**Titanium-doped crystals that contain oxygen: substitution energy and maximum atomic spin moment**

The table below lists the substitution energy and maximum atomic spin moment of 10 titanium-doped crystals that contain oxygen, all calculated with PBE in VASP 6.6.1.

```
crystal   crystal structure                                                                defect  substitution energy (eV)  max. spin moment of an atom (μB)
NbMnO4                 Cmmm                                            Ti-doped, cell of 24 atoms                     -3.75                               3.9
VO                     R-3m                                            Ti-doped, cell of 32 atoms                     -0.77                               2.2
V2ZnO6                   C2                                            Ti-doped, cell of 36 atoms                      0.52                               0.3
La2O3                  Ia-3                                            Ti-doped, cell of 40 atoms                      2.84                               0.8
VInB2O6                 R-3                                            Ti-doped, cell of 40 atoms                     -1.56                               2.0
VAl3O6                   R3                                            Ti-doped, cell of 40 atoms                     -1.57                               2.0
Y2O3                   Ia-3                                            Ti-doped, cell of 40 atoms                      2.57                               0.8
LuYO3                  P3m1                                            Ti-doped, cell of 30 atoms                      2.64                               0.8
ScAlMgO4                R3m  Ti-doped, +0.5% biaxial strain in the (0001) plane, cell of 28 atoms                      1.35                               0.8
Al2O3                  R-3c                                            Ti-doped, cell of 40 atoms                      1.48                               0.9
```

Crystals with a higher substitution energy mostly have a smaller maximum atomic spin moment. This does not hold for Ti-doped La2O3 and Ti-doped V2ZnO6, though: the substitution energy of Ti-doped La2O3 is higher (2.84 eV compared with 0.52 eV), yet its maximum atomic spin moment is larger than that of Ti-doped V2ZnO6 (0.8 μB compared with 0.3 μB). Of all the crystals in the table, Ti-doped NbMnO4 has the largest maximum atomic spin moment (3.9 μB) and Ti-doped V2ZnO6 the smallest (0.3 μB).

Every defect is neutral, and the energies count atoms as coming from or going to the pure elements.